For 6 crystals of space group P2/m that contain nitrogen, band gaps were calculated with PBE0 using VASP. The results are given below. Prior to these calculations, all structures were relaxed with PBEsol. The mean atomic mass follows from the chemical formula and is therefore not an output of the calculations.

| crystal | mean atomic mass (u) | band gap (eV) |
|---|---|---|
| Y2AlInN4 | 47 | 3.331 |
| ScInN2 | 47 | 3.492 |
| Sc3GaIn2N6 | 43 | 3.272 |
| Y2AlGaN4 | 41 | 2.901 |
| Sc3Ga2InN6 | 39 | 3.162 |
| ScGaN2 | 36 | 3.202 |

Band gap ranges from 2.901 eV for Y2AlGaN4 to 3.492 eV for ScInN2. Crystals with a higher mean atomic mass mostly have a larger band gap as well. Y2AlGaN4 and ScGaN2 deviate from this tendency. Y2AlGaN4 has the higher mean atomic mass of the two (41 u against 36 u), yet its band gap is smaller than that of ScGaN2 (2.901 eV against 3.202 eV).